**Longitudinal speed of sound and mean nearest-neighbour distance for a set of crystals that contain selenium**

This section collects longitudinal speed of sound and mean nearest-neighbour distance for 9 crystals that contain selenium. The values are results of r2SCAN calculations carried out with the unnamed code.

```
crystal                longitudinal speed of sound (km/s)  mean nearest-neighbour distance (Å)
Na2H6SeSO10 (P1)                                      4.3                                1.343
Ta2SeSN2 (P4mm)                                       5.3                                2.323
Cu2HgGeTeSeS2 (Cm)                                    4.0                                2.385
Zn2Hg2SeS3 (P3m1)                                     3.8                                2.419
Ba2Fe2Se2OF2 (I4/mmm)                                 4.5                                2.466
In2Se3 (Immm)                                         3.6                                2.710
InAgTeSe (P1)                                         3.1                                2.786
Rb2SeBr6 (Fm-3m)                                      2.4                                2.848
CdSn4Se5 (I4/m)                                       3.6                                2.878
```

When the crystals are compared pairwise, the one with the higher longitudinal speed of sound mostly has the smaller mean nearest-neighbour distance. An exception is found in Ba2Fe2Se2OF2 and Cu2HgGeTeSeS2. The longitudinal speed of sound is 4.5 km/s for Ba2Fe2Se2OF2 and 4.0 km/s for Cu2HgGeTeSeS2, so Ba2Fe2Se2OF2 has the higher longitudinal speed of sound, while its mean nearest-neighbour distance, 2.466 Å, is larger than that of Cu2HgGeTeSeS2, 2.385 Å.